Table of calculated minimum direct gap and volume per atom for crystals that contain mercury

The table below lists the minimum direct gap and volume per atom of 9 crystals that contain mercury, calculated at the PBEsol level with SIESTA 5.4.2. The mean atomic mass is not a calculated result but follows directly from the chemical formula.

| crystal | structure | minimum direct gap (eV) | volume per atom (Å³) | mean atomic mass (u) |
|---|---|---|---|---|
| Li4HgP2 | R-3m | 1.429 | 18.867 | 41.47 |
| Be2CdHgS4 | P3m1 | 0.880 | 18.983 | 57.41 |
| ZnHgS2 | P6_3mc | 0.557 | 22.594 | 82.52 |
| HgSnPb4S6 | P-3m1 | 0.278 | 24.766 | 111.70 |
| Ga2HgSe4 | I-4 | 1.002 | 25.135 | 93.70 |
| Mg2Hg3SeS4 | R3m | 0.485 | 25.263 | 85.76 |
| ZnBeHg2Te4 | Pmm2 | 0.559 | 30.143 | 123.25 |
| ZnCdHgTe3 | Imm2 | 0.320 | 33.024 | 126.86 |
| HgPb3Te4 | R3m | 1.065 | 41.428 | 166.57 |

In general, a higher mean atomic mass goes along with a larger volume per atom in this set. Not all pairs follow the trend. For HgSnPb4S6, the mean atomic mass is higher than for Mg2Hg3SeS4 (111.70 u against 85.76 u), while the volume per atom of HgSnPb4S6 (24.766 Å³) is smaller than that of Mg2Hg3SeS4 (25.263 Å³). The largest volume per atom in the table is found for HgPb3Te4, at 41.428 Å³, and the smallest for Li4HgP2, at 18.867 Å³. Averaged over the 3 crystals that contain tellurium, the volume per atom is 34.865 Å³, compared with 22.601 Å³ for the others.